For 10 films with (010) faces I computed the surface energy and mean nearest-neighbour distance using CHGNet 0.3.0+D3(BJ) as implemented in the chgnet package. The values are collected below.

```
crystal            crystal structure    film  surface energy (J/m²)  mean nearest-neighbour distance (Å)
MgZn2CdO4(010)                  Amm2  12.0 Å                    2.0                               1.9687
Al2Ga2SbAsP2(010)                 Cm   4.0 Å                    0.6                               2.3897
AlGa4InN6(010)                    Cm   9.8 Å                    1.4                               1.9160
TiPtSi(010)                     Pnma   7.6 Å                    1.6                               2.4590
HfO2(010)                     Pca2_1  15.0 Å                    1.9                               2.0601
TaNbO5(010)                   P2_1/m   7.7 Å                    0.7                               1.8769
GeSnO4(010)                     Cmmm   9.8 Å                    1.2                               1.9405
Cd2SnO4(010)                    Pbam   5.0 Å                    1.0                               2.1085
SiGeO4(010)                     Cmmm  12.4 Å                    1.1                               1.8018
ZrHfO4(010)                   P2_1/m   5.4 Å                    1.7                               2.0551
```

The mean nearest-neighbour distance ranges from 1.8018 Å for SiGeO4(010) to 2.4590 Å for TiPtSi(010). I see no clear relation between the surface energy and the mean nearest-neighbour distance in this table.